**Computed lattice parameter b and volume per atom of crystals of space group P2/m that contain sulfur**

Here you find 11 crystals of space group P2/m that contain sulfur. For each of them, the lattice parameter b and volume per atom were calculated with MACE-MPA-0+D3(BJ) in MACE 0.3.16, and the table shows the results.

| crystal | b (Å) | volume per atom (Å³) |
|---|---|---|
| HfSnSe2S2 | 3.72 | 23.70 |
| HfTiS4 | 3.49 | 20.24 |
| As4Te4SeS | 3.93 | 26.48 |
| W2SeS3 | 3.18 | 18.44 |
| SnSeS | 3.73 | 23.83 |
| Mo2SeS3 | 3.20 | 18.32 |
| ZrHf2TiS8 | 3.56 | 21.17 |
| ZrSn3S8 | 3.65 | 22.18 |
| Mo2Se3S | 3.25 | 19.63 |
| ZrSnS4 | 3.65 | 22.45 |
| Sb4Te3S3 | 4.11 | 27.72 |

- With 27.72 Å³, the volume per atom of Sb4Te3S3 is the largest in this table. The volume per atom of Mo2SeS3, 18.32 Å³, is the smallest.
- In most cases, the crystals whose lattice parameter b is larger are also those whose volume per atom is larger.
- Mo2SeS3 and W2SeS3 go against this tendency. The lattice parameter b is 3.20 Å for Mo2SeS3 and 3.18 Å for W2SeS3, so it is larger for Mo2SeS3, but the volume per atom of Mo2SeS3 is smaller: 18.32 Å³ compared with 18.44 Å³.